This table reports calculated elastic constant C12, minimum optical phonon frequency and shear modulus for 8 crystals that contain germanium. The calculations were made with PET-OMAD-S in UPET.

```
crystal                C12 (GPa)  min. optical phonon at Γ (cm⁻¹)  shear modulus (GPa)
TiNiGe (half-Heusler)      98.47                              241                   83
Ge3C5 (P-43m)             122.09                              239                  186
Li2CuGe (F-43m)            52.87                              159                   40
SrAgGe3 (I4mm)             58.41                               64                   21
TaWGe (P3m1)              101.63                               58                   59
Ge2Sn3C (I-4m2)            36.55                               45                   29
Ba3Ge2 (P4_32_12)          15.86                               30                   16
Ge4PbTe2Se3 (R3m)          22.38                               28                   12
```

The elastic constant C12 is highest for Ge3C5 and lowest for Ba3Ge2, with values of 122.09 GPa and 15.86 GPa. Where one crystal has a higher elastic constant C12 than another, its shear modulus is in most cases higher too. SrAgGe3 does not fit this tendency: its elastic constant C12 is higher than that of Li2CuGe (58.41 GPa against 52.87 GPa), yet its shear modulus is lower (21 GPa against 40 GPa).